Calculations with PBEsol in the unnamed code gave the shear modulus, electronic permittivity and effective electron mass shown here. The table contains 7 crystals of space group Pm that contain sulfur.

\begin{tabular}{lrrr}
\hline
crystal & shear modulus (GPa) & electronic relative permittivity & electron mass (mₑ) \\
\hline
Y2Au2SO3 & 22.9 & 6.44 & 0.7 \\
Li4Cd2GeSnS8 & 15.4 & 5.12 & 0.3 \\
Mg8TeSeS6 & 16.1 & 4.49 & 0.2 \\
Mg4TeS3 & 15.4 & 4.67 & 0.2 \\
In4SeS3 & 20.0 & 11.34 & 0.2 \\
Mg4TeSe2S & 14.0 & 4.93 & 0.2 \\
MgZnCd2S4 & 20.0 & 5.57 & 0.2 \\
\hline
\end{tabular}

A higher electronic permittivity tends to go with a higher shear modulus. The rule does not hold for every pair. Mg4TeSe2S and Mg8TeSeS6 form an exception. The electronic permittivity of Mg4TeSe2S is 4.93, against 4.49 for Mg8TeSeS6. The shear modulus of Mg4TeSe2S is 14.0 GPa, which is lower than the 16.1 GPa of Mg8TeSeS6. The highest shear modulus in the table belongs to Y2Au2SO3, at 22.9 GPa. The lowest belongs to Mg4TeSe2S, at 14.0 GPa. For the 3 crystals that contain tellurium, the shear modulus averages 15.2 GPa. For all others it averages 19.6 GPa.